Here we have calculated the change in volume per atom and substitution energy for 11 point defects in crystals that contain tin, using r2SCAN as the method and the unnamed code as the program, and collected the results in a table.

| crystal | crystal structure | defect | change in volume (%) | substitution energy (eV) |
|---|---|---|---|---|
| Si2Ge2SnC | Cm | N-doped, cell of 36 atoms | 0.01 | -1.1 |
| Cu2HgSnSe4 | I-42m | In-doped, cell of 40 atoms | -0.17 | -0.5 |
| Si3Sn2 | R-3m | P-doped, cell of 30 atoms | -2.15 | -0.4 |
| Cu2ZnSnS4 | I-4 | Hf-doped, cell of 40 atoms | 2.37 | 0.0 |
| Si2Ge3Sn5 | R3m | Sb-doped, cell of 30 atoms | 0.59 | 0.3 |
| SiGe2Sn | P-4m2 | P-doped, cell of 32 atoms | -0.06 | 0.4 |
| Sn | diamond | Si-doped, cell of 32 atoms | -1.63 | 0.5 |
| ZrPdSn | half-Heusler | In-doped, cell of 24 atoms | 0.24 | 0.9 |
| CaLiSn | P-6m2 | Ni-doped, cell of 36 atoms | -1.11 | 1.3 |
| Si2GeSn | P3m1 | Bi-doped, cell of 36 atoms | 1.81 | 1.4 |
| Cu2ZnSnSe4 | I-42m | C-doped, cell of 32 atoms | -3.37 | 4.0 |

Of all the crystals listed, C-doped Cu2ZnSnSe4 has the highest substitution energy (4.0 eV) and N-doped Si2Ge2SnC the lowest (-1.1 eV). If we compare the change in volume per atom with the substitution energy, no clear pattern appears in these data.

The defects considered are neutral, and each energy is given for atoms that are exchanged with the pure elements.